### Point defects in crystals that contain tellurium: calculated maximum shift of a host atom and outward shift of the neighbours

We begin with a table of 12 point defects in crystals that contain tellurium. It shows the maximum shift of a host atom and outward shift of the neighbours of each crystal, calculated in the unnamed plane-wave code with r2SCAN.

| crystal | crystal structure | defect | max. shift of a host atom (Å) | mean outward shift of neighbours (Å) |
|---|---|---|---|---|
| Tl2HgSiTe4 | I-42m | Si vacancy, cell of 31 atoms | 0.9 | 0.588 |
| Zn4Te2SeS | Cm | Zn-on-S antisite, cell of 32 atoms | 0.5 | 0.170 |
| Ge3SnTe2Se2 | Pm | Te-on-Se antisite (3-fold site), cell of 32 atoms | 0.1 | 0.119 |
| Pt3Te4Se2 | Cm | Pt vacancy (next to 1 Se and 5 Te), cell of 26 atoms | 0.4 | 0.086 |
| Pb4TeS3 | Amm2 | Pb-on-Te antisite, cell of 32 atoms | 0.1 | -0.004 |
| Sn3Te2Se | P-3m1 | Sn vacancy (next to 6 Te), cell of 23 atoms | 0.2 | -0.032 |
| TaTeS | F-43m | S vacancy, cell of 23 atoms | 0.1 | -0.058 |
| ScBiSb2Te6 | – | Bi-on-Te antisite (site 5 of 6), sheet, cell of 20 atoms | 0.1 | -0.065 |
| ZnCdTe2 | R3m | Zn vacancy, cell of 27 atoms | 0.3 | -0.079 |
| GaSb3Te2Se4 | – | Sb-on-Te antisite (site 2 of 2), sheet, cell of 20 atoms | 0.7 | -0.124 |
| CuAgHgSnTe4 | I-4 | Sn vacancy, cell of 31 atoms | 0.4 | -0.308 |
| MgZn4Te5 | R3m | Te vacancy (site 3 of 5), cell of 29 atoms | 0.5 | -0.324 |

The outward shift of the neighbours does not follow the maximum shift of a host atom in any clear way here. Among these crystals, the outward shift of the neighbours is largest for the Si vacancy in Tl2HgSiTe4 and smallest for the Te vacancy in MgZn4Te5, with values of 0.588 Å and -0.324 Å respectively.